**Computed Young's modulus, volume per atom and elastic constant C44 across crystals of three elements**

Listed are 12 crystals of three elements together with their Young's modulus, volume per atom and elastic constant C44. The numbers come from calculations with PET-OMat-S, run in UPET.

| crystal | structure | Young's modulus (GPa) | volume per atom (Å³) | C44 (GPa) |
|---|---|---|---|---|
| Be2Cd5S7 | R3m | 47.23 | 22.667 | 18.71 |
| Pt4SiGe | P4/mmm | 153.00 | 16.435 | 48.78 |
| Ga3InSb4 | P-43m | 62.14 | 31.630 | 32.04 |
| VCo2N3 | P-3m1 | 208.46 | 8.303 | 66.78 |
| MgCuP | P-62m | 123.96 | 14.860 | 37.88 |
| Mg3CdO4 | P-4m2 | 105.00 | 13.346 | 56.31 |
| Co5Ni2Pt3 | P3m1 | 177.13 | 12.642 | 30.33 |
| Fe6SiSn2 | P-62m | 77.69 | 14.150 | 34.97 |
| MnFe2Co7 | P3m1 | 180.97 | 10.730 | 70.90 |
| Al3As2P | P3m1 | 105.22 | 22.624 | 37.06 |
| Sr2SbCl | P3m1 | 19.62 | 40.623 | 3.63 |
| Zn2CdNi | P4/mmm | 62.71 | 15.299 | 30.44 |

The Young's modulus mostly follows the elastic constant C44. Crystals whose elastic constant C44 is higher generally show a higher Young's modulus. Mg3CdO4 runs against this trend. Its elastic constant C44 is higher than that of Co5Ni2Pt3 (56.31 GPa against 30.33 GPa), yet its Young's modulus is lower (105.00 GPa against 177.13 GPa). The 3 crystals that contain cobalt have a mean elastic constant C44 of 56.00 GPa. The others average 33.31 GPa. The highest elastic constant C44 in the table belongs to MnFe2Co7, at 70.90 GPa. At the other end, Sr2SbCl has the lowest elastic constant C44, at 3.63 GPa. A similar elastic constant C44 does not guarantee a similar Young's modulus. Compare Co5Ni2Pt3 (30.33 GPa, 177.13 GPa) with Zn2CdNi (30.44 GPa, 62.71 GPa).